Computed values of volume per atom, density and minimum direct gap, crystals of three elements

This table holds the calculated volume per atom, density and minimum direct gap of 13 crystals of three elements. The calculations were done in VASP 6.6.1 at the LAK level. No calculation is involved in the mean atomic mass. It is fixed by the formula.

| crystal | volume per atom (Å³) | mean atomic mass (u) | density (g/cm³) | minimum direct gap (eV) |
|---|---|---|---|---|
| SiGe2Sn (P-4m2) | 26.1 | 73 | 4.654 | 0.358 |
| CdHg2S3 (P3m1) | 27.3 | 102 | 6.184 | 0.384 |
| SnPb4Se5 (I4/mmm) | 31.0 | 134 | 7.196 | 0.724 |
| Pb2TeS (P4/mmm) | 33.0 | 144 | 7.213 | 0.737 |
| Mg2Bi2O7 (C2/m) | 15.0 | 53 | 5.838 | 0.957 |
| ZrHfSe4 (I-4m2) | 28.3 | 98 | 5.722 | 1.169 |
| Al2BAs3 (I-4m2) | 20.3 | 48 | 3.952 | 1.411 |
| K2PdCl4 (P4/mmm) | 28.7 | 47 | 2.700 | 1.707 |
| Sc2TeO2 (I4/mmm) | 16.8 | 50 | 4.927 | 2.058 |
| Zn2SeS (P-4m2) | 21.9 | 60 | 4.574 | 2.443 |
| Cs2NiF6 (Fm-3m) | 19.2 | 49 | 4.204 | 2.737 |
| Ca2NCl (R-3m) | 19.2 | 32 | 2.798 | 2.846 |
| Si4SnC5 (R3m) | 11.6 | 29 | 4.176 | 3.197 |

On the whole, a larger volume per atom tends to come with a higher mean atomic mass. This does not hold for K2PdCl4 and Mg2Bi2O7. The volume per atom of K2PdCl4 is larger (28.7 Å³ against 15.0 Å³), but its mean atomic mass of 47 u is lower than the 53 u of Mg2Bi2O7. Al2BAs3 and Sc2TeO2 form a further exception: Al2BAs3 has the larger volume per atom of the two (20.3 Å³ against 16.8 Å³), but its mean atomic mass is lower than that of Sc2TeO2 (48 u against 50 u).